### Crystals of space group P6_3/mmc: volume per atom, minimum optical phonon frequency and maximum zone-centre phonon frequency without LO shift

In the following table I have gathered the volume per atom, minimum optical phonon frequency and maximum zone-centre phonon frequency without LO shift of 11 crystals of space group P6_3/mmc, which were obtained from MACE-MPA-0 calculations carried out in MACE.

<table>
<tr><th>crystal</th><th>volume per atom (Å³)</th><th>min. optical phonon at Γ (cm⁻¹)</th><th>max. phonon at Γ, no LO shift (cm⁻¹)</th></tr>
<tr><td>La</td><td>37.010</td><td>30.4</td><td>75.00</td></tr>
<tr><td>SrIn2As2</td><td>29.369</td><td>30.6</td><td>183.85</td></tr>
<tr><td>MgAg2Pb</td><td>23.275</td><td>−102.7</td><td>201.35</td></tr>
<tr><td>Mg2SiPb</td><td>25.727</td><td>−94.4</td><td>223.46</td></tr>
<tr><td>GaRu2</td><td>14.089</td><td>−83.7</td><td>234.87</td></tr>
<tr><td>Li2SiPb</td><td>22.913</td><td>−92.5</td><td>331.09</td></tr>
<tr><td>GaCuS2</td><td>19.616</td><td>21.4</td><td>463.24</td></tr>
<tr><td>Nb2AlC</td><td>14.787</td><td>72.5</td><td>536.89</td></tr>
<tr><td>ScInO3</td><td>13.182</td><td>67.3</td><td>567.31</td></tr>
<tr><td>LuAuO2</td><td>15.774</td><td>35.3</td><td>662.66</td></tr>
<tr><td>LiGaO2</td><td>11.271</td><td>−196.0</td><td>863.85</td></tr>
</table>

The volume per atom ranges from 11.271 Å³ for LiGaO2, which has the smallest volume per atom, up to 37.010 Å³ for La, which has the largest volume per atom. Crystals with a higher maximum zone-centre phonon frequency without LO shift tend to have a smaller volume per atom, although this is a general tendency and not a strict rule. GaCuS2 does not follow this trend, however: its maximum zone-centre phonon frequency without LO shift is higher than that of GaRu2 (463.24 cm⁻¹ against 234.87 cm⁻¹), yet its volume per atom, 19.616 Å³, is larger than the 14.089 Å³ of GaRu2. If the table is split into the 3 crystals that contain oxygen and the others, the mean volume per atom is 13.409 Å³ for the first group and 23.348 Å³ for the second.

Following the usual convention, imaginary phonon frequencies are listed in the table as negative values, and any such value shows that the structure is unstable in this form.